For 14 crystals of 5 elements, the band gaps were calculated with PBEsol0 using VASP 6.6.1, and the results are given below. The crystal structures had been relaxed with PBEsol before these calculations. The mean atomic mass in the table is not a calculated result but follows directly from the formula.

\begin{tabular}{lrrr}
\hline
crystal & structure & mean atomic mass (u) & band gap (eV) \\
\hline
Cs2Pb2IBr2Cl3 & Pmm2 & 107.33 & 2.97 \\
Zn4In2CuAgSe8 & Amm2 & 80.90 & 2.08 \\
Li2HgSnSe3S & Cm & 75.27 & 2.41 \\
HfSnPb4Sb2O13 & Cm & 75.12 & 3.11 \\
BaSrNiWO6 & F-43m & 56.35 & 4.67 \\
Si3GeAs4SeO & P1 & 55.15 & 1.57 \\
BaSrHfTiO6 & Pmm2 & 54.73 & 4.80 \\
ZrHf2Si2GeN8 & C2 & 49.22 & 3.50 \\
KCrSbAsS7 & P1 & 46.56 & 2.37 \\
YScAl2In2N6 & P3m1 & 41.79 & 3.23 \\
YScAlInN4 & Pm & 41.46 & 2.74 \\
Si3GeP4SeO & P1 & 37.58 & 2.08 \\
Y2ScAl2GaN6 & C2 & 35.87 & 2.86 \\
Si3GeSeN4O & P1 & 30.79 & 5.55 \\
\hline
\end{tabular}

The band gap does not follow the mean atomic mass in any clear way for these crystals. Si3GeSeN4O has the largest band gap in the table, 5.55 eV, and Si3GeAs4SeO has the smallest, 1.57 eV.